## Table of density and Fermi velocity for crystals that contain tungsten

This entry collects density and Fermi velocity for 8 crystals that contain tungsten. None of the values is measured: I calculated all of them in VASP with vdW-DF-cx.

| crystal | structure | density (g/cm³) | mean Fermi velocity (×10⁵ m/s) |
|---|---|---|---|
| Co2WSi | Heusler | 11.5 | 2.031 |
| AlWN2 | P3m1 | 8.9 | 2.408 |
| TaWN2 | P3m1 | 13.2 | 2.630 |
| WMoN2 | P3m1 | 11.0 | 3.687 |
| WN | NiAs type | 16.2 | 4.408 |
| MnW | Cmmm | 14.8 | 4.531 |
| Pt2W | Immm | 21.1 | 5.617 |
| WN | WC type | 16.2 | 7.269 |

No crystal here exceeds the density of Pt2W, which is 21.1 g/cm³, and none falls below that of AlWN2, which is 8.9 g/cm³. On the whole, the density is higher where the Fermi velocity is higher. The tendency does not hold for AlWN2 and Co2WSi: with 2.408 ×10⁵ m/s the Fermi velocity of AlWN2 is higher than the 2.031 ×10⁵ m/s of Co2WSi, while the density of AlWN2, 8.9 g/cm³, is lower than that of Co2WSi, 11.5 g/cm³.